Results for films that contain arsenic: minimum direct gap, mean nearest-neighbour distance and surface energy

Each of the 16 films that contain arsenic in the table was calculated with PBE in GPAW 26.7.0, and the rows give the resulting minimum direct gap, mean nearest-neighbour distance and surface energy.

```json
[
  {"crystal": "Al3Ga3Bi2SbAs3(010)", "crystal structure": "Cm", "film": "6.4 Å", "minimum direct gap (eV)": 0.31, "mean nearest-neighbour distance (Å)": 2.551, "surface energy (J/m²)": 0.449},
  {"crystal": "Ga2InAs3(100)", "crystal structure": "I-4m2", "film": "10.4 Å", "minimum direct gap (eV)": 0.68, "mean nearest-neighbour distance (Å)": 2.522, "surface energy (J/m²)": 0.521},
  {"crystal": "In2SbAs(100)", "crystal structure": "Pmn2_1", "film": "9.1 Å", "minimum direct gap (eV)": 0.74, "mean nearest-neighbour distance (Å)": 2.710, "surface energy (J/m²)": 0.378},
  {"crystal": "ZnAs(100)", "crystal structure": "Pbca", "film": "8.6 Å", "minimum direct gap (eV)": 0.89, "mean nearest-neighbour distance (Å)": 2.456, "surface energy (J/m²)": 0.422},
  {"crystal": "AlGa3SbAs3(11-20)", "crystal structure": "P3m1", "film": "10.3 Å", "minimum direct gap (eV)": 1.04, "mean nearest-neighbour distance (Å)": 2.496, "surface energy (J/m²)": 0.446},
  {"crystal": "Ga2AsP(11-20)", "crystal structure": "R3m", "film": "9.8 Å", "minimum direct gap (eV)": 1.11, "mean nearest-neighbour distance (Å)": 2.408, "surface energy (J/m²)": 0.635},
  {"crystal": "Ga2SbAs(11-20)", "crystal structure": "P3m1", "film": "8.5 Å", "minimum direct gap (eV)": 1.11, "mean nearest-neighbour distance (Å)": 2.522, "surface energy (J/m²)": 0.369},
  {"crystal": "AlGa2SbAs2(010)", "crystal structure": "Cm", "film": "8.4 Å", "minimum direct gap (eV)": 1.12, "mean nearest-neighbour distance (Å)": 2.509, "surface energy (J/m²)": 0.537},
  {"crystal": "Li3As(110)", "crystal structure": "Fm-3m", "film": "15.2 Å", "minimum direct gap (eV)": 1.12, "mean nearest-neighbour distance (Å)": 2.592, "surface energy (J/m²)": 0.652},
  {"crystal": "GaAs(11-20)", "crystal structure": "wurtzite", "film": "10.1 Å", "minimum direct gap (eV)": 1.13, "mean nearest-neighbour distance (Å)": 2.474, "surface energy (J/m²)": 0.481},
  {"crystal": "AlGa2As3(100)", "crystal structure": "I-4m2", "film": "10.2 Å", "minimum direct gap (eV)": 1.16, "mean nearest-neighbour distance (Å)": 2.476, "surface energy (J/m²)": 0.627},
  {"crystal": "Al2GaAs3(100)", "crystal structure": "Imm2", "film": "8.1 Å", "minimum direct gap (eV)": 1.38, "mean nearest-neighbour distance (Å)": 2.464, "surface energy (J/m²)": 0.655},
  {"crystal": "Al4InAs2P3(010)", "crystal structure": "Cm", "film": "8.0 Å", "minimum direct gap (eV)": 1.50, "mean nearest-neighbour distance (Å)": 2.397, "surface energy (J/m²)": 0.712},
  {"crystal": "LiBeAs(100)", "crystal structure": "P4/nmm", "film": "11.3 Å", "minimum direct gap (eV)": 1.64, "mean nearest-neighbour distance (Å)": 2.387, "surface energy (J/m²)": 0.566},
  {"crystal": "AlAs(10-10)", "crystal structure": "wurtzite", "film": "7.0 Å", "minimum direct gap (eV)": 1.70, "mean nearest-neighbour distance (Å)": 2.429, "surface energy (J/m²)": 0.609},
  {"crystal": "Al4As3F3(010)", "crystal structure": "Cm", "film": "4.0 Å", "minimum direct gap (eV)": 2.46, "mean nearest-neighbour distance (Å)": 2.044, "surface energy (J/m²)": 0.356}
]
```

The mean nearest-neighbour distance and the minimum direct gap move mostly in opposite directions: a larger mean nearest-neighbour distance usually goes with a smaller minimum direct gap. AlGa2SbAs2(010) and ZnAs(100) go against this tendency: AlGa2SbAs2(010) has the larger mean nearest-neighbour distance (2.509 Å against 2.456 Å), yet its minimum direct gap is larger, 1.12 eV against 0.89 eV. If only the 5 crystals that contain antimony are taken, the mean minimum direct gap is 0.86 eV. For the crystals that remain it is 1.34 eV.